# Band gaps of crystals that contain bismuth

The table below lists the band gaps of 17 crystals that contain bismuth, calculated with PBE+D3(BJ) in GPAW. Before these calculations, each structure was relaxed with PBE. Unlike the other columns, the mean atomic mass comes from the formula alone and not from the calculations.

```
crystal       structure  band gap (eV)  mean atomic mass (u)
Hg2Bi       cubic Laves           0.00                 203.4
Sr2AgAuBi2        P-6m2           0.00                 149.7
BiSbTe3              Cc           0.25                 142.7
BiSb7               R3m           0.00                 132.7
Au3Bi2PS6         P-3m1           0.00                 102.7
Mg3Bi2            P-3m1           0.00                  98.2
Sr3BiN            Pm-3m           0.32                  97.2
Ga3BiSbP           Imm2           0.00                  95.1
CdBi2S4           I-42d           1.01                  94.1
ZnBi2S4           I-42d           1.28                  87.4
Al2BiAs             R3m           0.00                  84.5
KBiP2Se6           P2_1           1.79                  78.4
KBiO3               R-3           1.23                  59.2
K2BiSbO6             R3           1.55                  50.5
AlBiO4           P3_121           1.27                  50.0
LaAl2BiO6           R32           2.66                  49.8
Li2BiSbO6            R3           1.68                  44.1
```

The crystals K2BiSbO6 and LaAl2BiO6 have nearly the same mean atomic mass, 50.5 u and 49.8 u, but their band gap differs clearly, at 1.55 eV and 2.66 eV. There is a broad tendency for the band gap to move opposite to the mean atomic mass, so that a higher mean atomic mass mostly comes with a smaller band gap. Compare BiSbTe3 with Ga3BiSbP. The former has the higher mean atomic mass, 142.7 u against 95.1 u, but its band gap is larger, 0.25 eV against 0.00 eV. The same pattern is broken again by Sr3BiN and Al2BiAs. Here Sr3BiN shows the higher mean atomic mass (97.2 u, while Al2BiAs has 84.5 u), and still the band gap of Sr3BiN, 0.32 eV, is larger than the 0.00 eV of Al2BiAs. The 5 crystals that contain oxygen have a mean band gap of 1.68 eV, while the remaining ones average 0.39 eV.